## Crystals that contain sodium: calculated maximum atomic spin moments

Listed below are 10 crystals that contain sodium together with their maximum atomic spin moments, as calculated with r2SCAN using VASP 6.6.1. The geometries had been optimized with PBE+U prior to the calculations reported here. The mean atomic mass requires no calculation, since it is determined by the formula alone.

| crystal | structure | mean atomic mass (u) | max. spin moment of an atom (μB) |
|---|---|---|---|
| Na3Tl3FeO4 | P6_3mc | 72.9 | 3.91 |
| Na8Mn2Ag6O9 | P-3 | 43.4 | 4.31 |
| Na2Mn3Te3O16 | C2 | 35.4 | 3.64 |
| Na3Cr2AgO6 | P6_322 | 31.4 | 2.84 |
| NaNi2F6 | P4_2nm | 28.3 | 2.14 |
| Na3MnNi2O6 | C2/m | 28.1 | 2.92 |
| NaTiMnO4 | Pnma | 27.1 | 3.69 |
| Na8Fe5O10 | Cm | 27.1 | 3.60 |
| NaLiNi2F7 | C2/m | 25.5 | 2.11 |
| NaLi2VF6 | P2_1/c | 20.2 | 1.86 |

With 4.31 μB, the maximum atomic spin moment of Na8Mn2Ag6O9 is the largest in the table. That of NaLi2VF6, 1.86 μB, is the smallest. A crystal with a larger maximum atomic spin moment usually also has a higher mean atomic mass, with some exceptions. The trend does not hold for NaTiMnO4 and Na3Cr2AgO6. Although the maximum atomic spin moment of NaTiMnO4 is larger, at 3.69 μB compared with 2.84 μB, its mean atomic mass is lower: 27.1 u against 31.4 u. Likewise, Na8Fe5O10 has a larger maximum atomic spin moment than NaNi2F6 (3.60 μB versus 2.14 μB), while its mean atomic mass is lower, at 27.1 u against 28.3 u. The mean maximum atomic spin moment is 3.56 μB among the 7 crystals that contain oxygen and 2.04 μB among the others.